Calculated density, effective electron mass and band gap of crystals that contain aluminium

For this report I calculated the density, effective electron mass and band gap of 11 crystals that contain aluminium, using PBE in VASP, and the results are gathered in the table below.

```
crystal,density (g/cm³),electron mass (mₑ),band gap (eV)
Mg2NbAlS6 (R3),2.9,0.76,0.942
NaAlGaAgO4 (P-3m1),5.0,0.38,0.374
Al2Ge2O7 (C2/c),3.9,0.38,3.374
Na2AlGaO4 (P-3m1),3.5,0.28,1.291
AlBiO3 (R-3c),8.5,0.46,2.502
ZrAl2PbO6 (Imm2),6.9,1.12,2.423
Sc2AlInN4 (P-4m2),4.3,0.30,1.696
AlInO3 (Imma),6.1,0.26,1.692
CaLiAlF6 (P-31c),2.9,0.59,7.656
Al5In3O12 (P1),5.7,0.29,2.669
Sc2Al3In3N8 (Cmm2),4.8,0.25,1.553
```

In this table there is no clear relationship between the effective electron mass and the band gap. Of the crystals in the table, ZrAl2PbO6 has the largest effective electron mass (1.12 mₑ) and Sc2Al3In3N8 has the smallest effective electron mass (0.25 mₑ). The 4 crystals that contain indium have a mean effective electron mass of 0.28 mₑ, whereas the others have a mean of 0.57 mₑ. As is usual for PBE, the volumes are likely to be slightly too large and the densities therefore slightly too low. This type of calculation does not establish that every crystal listed can be made. Some of them exist only on paper.